Calculated minimum optical phonon frequency, mean nearest-neighbour distance, Grüneisen parameter and linear thermal expansion coefficient at 300 K of crystals of space group I-4m2

For 11 crystals of space group I-4m2, the minimum optical phonon frequency, mean nearest-neighbour distance, Grüneisen parameter and linear thermal expansion coefficient at 300 K were computed with PBEsol, using VASP. The results are given in the table.

| crystal | min. optical phonon at Γ (cm⁻¹) | mean nearest-neighbour distance (Å) | Grüneisen parameter at 300 K | linear thermal expansion at 300 K (×10⁻⁶/K) |
|---|---|---|---|---|
| BeCd2Se3 | 36 | 2.45 | 0.6 | 5.86 |
| In3As2N | 39 | 2.43 | 0.7 | 5.26 |
| GaIn2Sb2P | 41 | 2.62 | 0.7 | 5.57 |
| AlIn2Sb2As | 45 | 2.67 | 0.6 | 4.77 |
| Al2InSbAs2 | 58 | 2.54 | 0.6 | 4.46 |
| Zn2CdO3 | 74 | 2.01 | 0.4 | 2.91 |
| Be2CdS3 | 86 | 2.18 | 0.8 | 6.14 |
| NbNiRuSi2 | 119 | 2.40 | 1.9 | 7.72 |
| TiNiRuSi2 | 138 | 2.40 | 1.8 | 8.39 |
| AlGa2N3 | 172 | 1.92 | 0.8 | 3.62 |
| B3PN2 | 350 | 1.67 | 0.9 | 2.67 |

Of all the crystals listed, B3PN2 has the highest minimum optical phonon frequency, at 350 cm⁻¹. The lowest value belongs to BeCd2Se3, at 36 cm⁻¹. The mean nearest-neighbour distance and the minimum optical phonon frequency tend to move in opposite directions here: a larger mean nearest-neighbour distance usually comes with a lower minimum optical phonon frequency. AlIn2Sb2As and BeCd2Se3 go against this trend. AlIn2Sb2As has the larger mean nearest-neighbour distance of the two (2.67 Å against 2.45 Å), yet its minimum optical phonon frequency (45 cm⁻¹) is higher than that of BeCd2Se3 (36 cm⁻¹). A word of caution: calculations like these cannot show whether all of these crystals can be made, and a few of them exist only on paper.